For 16 crystals that contain oxygen, the band gaps were calculated with G0W0@HSE06. The program used was VASP. The table below shows the results. The structures used here are not relaxed with the same method. They were relaxed earlier with r2SCAN. The mean atomic mass in the table is not a result of the calculations. It follows directly from the chemical formula.

| crystal | band gap (eV) | mean atomic mass (u) |
|---|---|---|
| ZrSiO4 (I4_1/amd) | 7.46 | 31 |
| ZrHf3O8 (Amm2) | 6.53 | 63 |
| SrHfO3 (I4/mcm) | 6.39 | 63 |
| Ba2LaTaO6 (C2/m) | 5.53 | 69 |
| TaNbIn2O8 (P2) | 5.46 | 53 |
| BaZrO3 (cubic perovskite) | 5.18 | 55 |
| CaTiO3 (R3c) | 4.99 | 27 |
| Sr2HfTiO6 (I4/m) | 4.86 | 50 |
| Ba2HfTiO6 (P4mm) | 4.56 | 60 |
| CdTiO3 (R3c) | 4.33 | 42 |
| Ca3HfTiO7 (I4mm) | 3.90 | 38 |
| SrTiO3 (I4/mcm) | 3.74 | 37 |
| ZnMoO4 (I4_1/a) | 3.55 | 38 |
| TaAlPb2O6 (P4/mmm) | 3.09 | 72 |
| V2MoO8 (Cmm2) | 2.64 | 30 |
| Na2BiSbO4 (C2) | 2.59 | 55 |

ZrSiO4 has the largest band gap, 7.46 eV. Na2BiSbO4 has the smallest, 2.59 eV. Knowing the band gap of a crystal in this table does not tell us much about its mean atomic mass. Although V2MoO8 and Na2BiSbO4 are almost equal in band gap (2.64 eV, 2.59 eV), they differ clearly in mean atomic mass (30 u, 55 u). Split the table in two groups. The 3 crystals that contain zirconium have a mean band gap of 6.39 eV, and all others have a mean of 4.28 eV.